Density of states near the Fermi level and work function for films with (100) faces

This table collects calculated density of states near the Fermi level and work function for 13 films with (100) faces, obtained with optB88-vdW as implemented in CP2K. Before these calculations, all structures had been relaxed with PBEsol.

| crystal | crystal structure | film | DOS within 0.2 eV of the Fermi level (states/eV per atom) | work function (eV) |
|---|---|---|---|---|
| La2CuO4(100) | I4/mmm | 4.0 Å | 0.223 | 4.654 |
| TiTa2C3(100) | C2/m | 19.8 Å | 0.332 | 4.007 |
| In2Te(100) | C2/m | 12.9 Å | 0.350 | 4.535 |
| Ti2CN(100) | Pmmn | 4.5 Å | 0.449 | 3.976 |
| TaNbAsP(100) | Imm2 | 10.1 Å | 0.487 | 4.942 |
| PtSi(100) | Pnma | 5.6 Å | 0.543 | 5.347 |
| Hf2Ge3Pb(100) | – | 8 Å, Pb at the surface | 0.571 | 4.385 |
| RhGe(100) | Pnma | 11.3 Å | 0.592 | 4.748 |
| CuSe2(100) | Pnnm | 5.0 Å | 0.593 | 5.233 |
| ZrHfTi2N2(100) | Cmmm | 10.4 Å | 0.655 | 3.672 |
| TiGe2(100) | Fddd | 5.0 Å | 0.734 | 4.177 |
| WMoSi4(100) | C2/m | 3.9 Å | 1.125 | 4.569 |
| La3Sc(100) | Imm2 | 7.2 Å | 1.625 | 2.965 |

In this set of crystals, the density of states near the Fermi level does not follow the work function in any clear way. A mean work function of 3.958 eV holds for the 4 crystals that contain titanium, against 4.598 eV for all others.